Below are mean nearest-neighbour distance and band gap of 14 crystals of space group R32. The values come from PBEsol calculations run in VASP. Atomic masses were taken from the formulas. They are not calculation output. Band gaps calculated with PBEsol usually fall short of measured band gaps.

| crystal | mean nearest-neighbour distance (Å) | band gap (eV) | mean atomic mass (u) |
|---|---|---|---|
| CaHfAl2O6 | 1.9288 | 3.903 | 36.85 |
| ScInB2O6 | 1.5343 | 3.653 | 27.74 |
| Al3InO6 | 1.8960 | 3.631 | 29.18 |
| Ca3BBr3N2 | 2.2035 | 3.213 | 44.31 |
| LaAl2BiO6 | 2.0071 | 2.700 | 49.78 |
| HfCdO3 | 2.1029 | 2.335 | 67.78 |
| SnPbO3 | 2.1601 | 1.403 | 74.78 |
| YTlO3 | 2.2195 | 1.106 | 68.26 |
| LiBiO3 | 2.0240 | 0.237 | 52.78 |
| Zr3Hf3C2N2 | 2.2585 | 0.000 | 86.12 |
| ZnIn5 | 3.2105 | 0.000 | 106.58 |
| Au5Sb | 2.9004 | 0.000 | 184.44 |
| Au5Sn | 2.8947 | 0.000 | 183.93 |
| Nb3Ga2W3 | 2.5865 | 0.000 | 121.21 |

Mean band gap: 3.411 eV for the 3 crystals that contain aluminium, 1.086 eV for the rest. As a rule, the band gap is smaller in crystals whose mean atomic mass is higher. SnPbO3 and LiBiO3 go against this tendency. SnPbO3 has the higher mean atomic mass (74.78 u against 52.78 u), yet its band gap is larger: 1.403 eV against 0.237 eV.